**Calculated density and band gap of crystals of space group R-3**

This table collects the density and band gap of 20 crystals of space group R-3. Each value was calculated in ABINIT 10.8.3 with PBEsol.

```
crystal    density (g/cm³)  band gap (eV)
Si                    2.63           0.00
LiNbCl6               2.78           2.11
CaMgC2O6              2.89           5.08
LiNbF6                2.96           5.47
Li8SnO6               3.42           4.03
CaCdC2O6              3.85           3.61
MgTiO3                3.92           3.67
MgCdC2O6              4.15           3.76
Li8HfO6               4.20           5.40
Al6MoO12              4.35           2.47
LiNbO3                4.44           3.96
MgSnB2O6              4.49           3.81
YScO3                 4.72           4.44
BaSnB2O6              4.81           3.75
YAlO3                 4.87           4.77
Li2MoGeO6             4.88           2.39
ScGaO3                5.04           4.22
Sr2LaTaO6             6.57           3.69
LiTaO3                7.02           4.44
TaNbAg2O6             8.17           1.41
```

With 8.17 g/cm³, the density of TaNbAg2O6 is the highest in the table. That of Si, 2.63 g/cm³, is the lowest. Within this set, the band gap does not follow the density in any clear way. A mean density of 7.25 g/cm³ is found for the 3 crystals that contain tantalum, compared with 4.02 g/cm³ for the rest.